## Calculated density of states near the Fermi level, change in volume per atom and distance to the site's neighbours of point defects in crystals that contain aluminium

The table below lists the density of states near the Fermi level, change in volume per atom and distance to the site's neighbours of 6 point defects in crystals that contain aluminium, calculated with MS2 in GPAW.

```
crystal    crystal structure  defect  DOS within 0.4 eV of the Fermi level (states/eV per atom)  change in volume (%)  mean distance to neighbours (Å)
CeAl2            cubic Laves  25% Pb                                                        1.8                 9.616                             2.95
TiAlNiRu                P4mm  25% Sc                                                        0.3                 1.841                             2.80
Al2Cu                 I4/mcm  25% Nb                                                        0.4                 7.557                             2.69
Al2GaAs3                Immm  25% Si                                                        0.4                -0.788                             2.55
CaAl2Si2               P-3m1  25% Ga                                                        0.2                 1.488                             2.61
TiAl3CuPt               Amm2  25% Zn                                                        0.5                 0.699                             2.75
```

At 2.95 Å, CeAl2 with 25% Pb has the largest distance to the site's neighbours in the table, and Al2GaAs3 with 25% Si, at 2.55 Å, has the smallest. As a rule, though with some exceptions, the distance to the site's neighbours is larger for crystals whose change in volume per atom is larger. The tendency does not hold for Al2Cu with 25% Nb and TiAlNiRu with 25% Sc: Al2Cu with 25% Nb has the larger change in volume per atom of the two, 7.557 % against 1.841 %, but its distance to the site's neighbours, 2.69 Å, is smaller than that of TiAlNiRu with 25% Sc, 2.80 Å.